Listed here are 8 crystals that contain beryllium together with their bulk modulus, longitudinal speed of sound and Young's modulus, each obtained from a PBE calculation in VASP 6.6.1.

```
crystal              bulk modulus (GPa)  longitudinal speed of sound (km/s)  Young's modulus (GPa)
Zn5BeO6 (P31m)                   139.06                               6.258                  136.2
BeCdSi2P4 (I-4)                   83.15                               6.828                  128.8
Be2SiGeAs4 (I-4)                  72.79                               5.761                  130.7
ZnBe2CdTeSe3 (Pmm2)               56.97                               4.352                   74.7
BeSiAs2 (I-42d)                   76.65                               6.186                  138.1
MgBeO2 (Cm)                      146.34                               8.911                  161.0
ZnBeTeSe (P3m1)                   56.36                               4.448                   81.5
BeAl2Ni3 (P-3m1)                 162.69                               6.376                  156.8
```

As a rule, though with exceptions, a crystal whose bulk modulus is higher also has a higher Young's modulus. Compare Zn5BeO6 with BeSiAs2. The former has the higher bulk modulus, 139.06 GPa against 76.65 GPa, but its Young's modulus is lower, 136.2 GPa against 138.1 GPa. The highest Young's modulus in the set belongs to MgBeO2 (161.0 GPa), and the lowest belongs to ZnBe2CdTeSe3 (74.7 GPa).